The following table gives calculated values for the formation energy and volume per atom of 11 crystals of three elements. The calculations were carried out in UPET with PET-OMAD-S.

```
crystal   structure  formation energy (eV/atom)  volume per atom (Å³)
BaSrPb6       Fm-3m                     −0.3808                  31.1
Hf2Mo3N5       R-3m                     −0.9215                  10.5
CuAu3Sn2       Immm                     −0.1228                  18.8
Zn2PI          P3m1                     −0.3130                  25.0
YScN2        P4/mmm                     −1.9057                  12.8
SrCa3S4       Pm-3m                     −2.1968                  23.5
Ta2NbC3       P-3m1                     −0.6725                  11.0
HgZnTe2         R3m                     −0.2493                  31.2
InB3Sb4        Pmm2                      0.3983                  21.1
Mg3B5C         Amm2                     −0.1282                   9.1
HfMoN2       P4/mmm                     −1.1071                  10.6
```

Among these crystals, the volume per atom is largest for HgZnTe2 and smallest for Mg3B5C, with values of 31.2 Å³ and 9.1 Å³ respectively. The volume per atom does not follow the formation energy in any clear way here. It is useful to divide the table into two groups. For the 3 crystals that contain nitrogen, the mean volume per atom is 11.3 Å³. For the other crystals it is 21.4 Å³.